Here we give the volume per atom and formation energy of 7 crystals of space group P3m1. The values come from PBE calculations in VASP. The mean atomic mass needs no calculation. The formula fixes it. PBE usually gives volumes slightly larger than measured ones. So its densities are usually slightly too low. Not every crystal here may be possible to make. Calculations of this kind cannot tell, and some are known only on paper.

| crystal | mean atomic mass (u) | volume per atom (Å³) | formation energy (eV/atom) |
|---|---|---|---|
| AlIn2Sb2P | 88.52 | 30.9 | -0.1372 |
| In6Sb2P3N | 86.61 | 27.7 | 0.0164 |
| BaSrSnPbO6 | 64.69 | 19.2 | -1.7641 |
| GeSn3O8 | 46.40 | 27.3 | -1.2675 |
| ScAlIn2N4 | 44.70 | 14.3 | -0.6404 |
| NbV5C3N3 | 35.47 | 9.3 | -0.7549 |
| ZrSi3O8 | 25.29 | 20.2 | -2.8628 |

In most cases, a crystal with a higher mean atomic mass also has a larger volume per atom. This is a tendency, not a law. Compare ScAlIn2N4 and ZrSi3O8: mean atomic mass 44.70 u and 25.29 u, volume per atom 14.3 Å³ and 20.2 Å³. Here the crystal with the higher mean atomic mass has the smaller volume per atom, against the trend.

The volume per atom is largest for AlIn2Sb2P (30.9 Å³) and smallest for NbV5C3N3 (9.3 Å³). Split the table in two. The 3 crystals that contain nitrogen have a mean volume per atom of 17.1 Å³. The remaining ones average 24.4 Å³.